The table below lists the minimum optical phonon frequency, bulk modulus and mean nearest-neighbour distance of 7 crystals of space group Pmm2, calculated with PET-OMAD-S in UPET.

```
crystal     min. optical phonon at Γ (cm⁻¹)  bulk modulus (GPa)  mean nearest-neighbour distance (Å)
Ti3NbSi8                                106              138.22                                2.493
Cu6SiSn                                  74              130.02                                2.527
AlIn3SbAs3                               49               53.16                                2.574
MgZn5Te6                                 34               45.63                                2.642
Pt3Ru5                                   79              301.62                                2.661
TiTaNbRu3                                66              232.48                                2.664
Li3Ag3Sn2                                77               59.40                                2.838
```

A higher minimum optical phonon frequency mostly went together with a higher bulk modulus. Against the tendency, Li3Ag3Sn2 shows a higher minimum optical phonon frequency than TiTaNbRu3 (77 cm⁻¹ vs. 66 cm⁻¹), while its bulk modulus is lower (59.40 GPa vs. 232.48 GPa). Of all entries, Pt3Ru5 had the highest bulk modulus (301.62 GPa) and MgZn5Te6 the lowest (45.63 GPa).